Effective hole mass and minimum direct gap for a set of crystals that contain gallium

So far, 9 crystals that contain gallium have been calculated with r2SCAN+D3(BJ) in GPAW, and their effective hole mass and minimum direct gap are listed in the table. All structures come from an earlier relaxation with PBE+D3(BJ). Mean atomic masses were taken from the formulas, not from the calculations.

| crystal | structure | hole mass (mₑ) | mean atomic mass (u) | minimum direct gap (eV) |
|---|---|---|---|---|
| GaTe | P-6m2 | 0.19 | 99 | 0.908 |
| Ga2TeSe | P6_3mc | 0.21 | 87 | 0.734 |
| Ga2TeSe | P-6m2 | 0.17 | 87 | 0.561 |
| GaInSe2 | C2/m | 0.29 | 86 | 1.164 |
| GaSbI3Cl3 | P3 | 1.11 | 85 | 2.135 |
| Ga7InSe8 | P3m1 | 0.26 | 77 | 1.083 |
| Ga6In2Se5S3 | P3m1 | 0.33 | 71 | 1.200 |
| GaInS2 | Pm | 0.37 | 62 | 1.418 |
| GaS | R3m | 0.42 | 51 | 2.136 |

The largest minimum direct gap in the table belongs to GaS, at 2.136 eV, and the smallest to Ga2TeSe (P-6m2), at 0.561 eV. In general, the effective hole mass is larger where the minimum direct gap is larger, with some exceptions. For GaTe and Ga2TeSe (P6_3mc), things go the other way: GaTe leads in minimum direct gap with 0.908 eV against 0.734 eV, but its effective hole mass is smaller, at 0.19 mₑ compared with 0.21 mₑ. Although GaSbI3Cl3 and GaS have nearly the same minimum direct gap (2.135 eV and 2.136 eV), their effective hole masses differ clearly, at 1.11 mₑ and 0.42 mₑ.